The table below lists the maximum shift of a host atom, defect formation energy and maximum gap near the Fermi level of 9 zinc interstitials, as calculated with r2SCAN in the unnamed plane-wave code.

```json
[
  {"crystal": "ZnHg2TeS2", "crystal structure": "Imm2", "defect": "Zn interstitial, cell of 31 atoms", "max. shift of a host atom (Å)": 1.572, "defect formation energy (eV)": 1.072, "max. gap near the Fermi level (eV)": 0.3},
  {"crystal": "Zn5CdO6", "crystal structure": "P3m1", "defect": "Zn interstitial, cell of 37 atoms", "max. shift of a host atom (Å)": 1.339, "defect formation energy (eV)": 1.494, "max. gap near the Fermi level (eV)": 0.3},
  {"crystal": "MgZnCd2S2O2", "crystal structure": "Amm2", "defect": "Zn interstitial, cell of 33 atoms", "max. shift of a host atom (Å)": 1.559, "defect formation energy (eV)": 2.247, "max. gap near the Fermi level (eV)": 0.9},
  {"crystal": "Mg2ZnCdO4", "crystal structure": "P3m1", "defect": "Zn interstitial, cell of 33 atoms", "max. shift of a host atom (Å)": 1.233, "defect formation energy (eV)": 2.259, "max. gap near the Fermi level (eV)": 0.7},
  {"crystal": "ZnCd3S4", "crystal structure": "P-42m", "defect": "Zn interstitial, −0.5% biaxial strain in the (001) plane, cell of 33 atoms", "max. shift of a host atom (Å)": 0.168, "defect formation energy (eV)": 2.496, "max. gap near the Fermi level (eV)": 1.2},
  {"crystal": "MgZnCdO3", "crystal structure": "Cm", "defect": "Zn interstitial, cell of 37 atoms", "max. shift of a host atom (Å)": 0.328, "defect formation energy (eV)": 2.876, "max. gap near the Fermi level (eV)": 1.1},
  {"crystal": "Zn2SeS", "crystal structure": "P-4m2", "defect": "Zn interstitial, cell of 33 atoms", "max. shift of a host atom (Å)": 0.130, "defect formation energy (eV)": 3.615, "max. gap near the Fermi level (eV)": 1.4},
  {"crystal": "Zn5Be2Se3S4", "crystal structure": "R3m", "defect": "Zn interstitial, cell of 57 atoms", "max. shift of a host atom (Å)": 0.213, "defect formation energy (eV)": 4.073, "max. gap near the Fermi level (eV)": 1.0},
  {"crystal": "MgZn3O4", "crystal structure": "P3m1", "defect": "Zn interstitial, cell of 33 atoms", "max. shift of a host atom (Å)": 0.807, "defect formation energy (eV)": 4.176, "max. gap near the Fermi level (eV)": 0.8}
]
```

Although the maximum shift of a host atom is almost equal for the Zn interstitial in ZnHg2TeS2 (1.572 Å) and the Zn interstitial in MgZnCd2S2O2 (1.559 Å), the maximum gap near the Fermi level differs markedly, at 0.3 eV against 0.9 eV. In general, a larger maximum shift of a host atom goes together with a smaller maximum gap near the Fermi level. An exception is the Zn interstitial in MgZnCd2S2O2. Its maximum shift of a host atom of 1.559 Å exceeds the 1.233 Å of the Zn interstitial in Mg2ZnCdO4, but its maximum gap near the Fermi level, 0.9 eV, is larger than that of the Zn interstitial in Mg2ZnCdO4, 0.7 eV.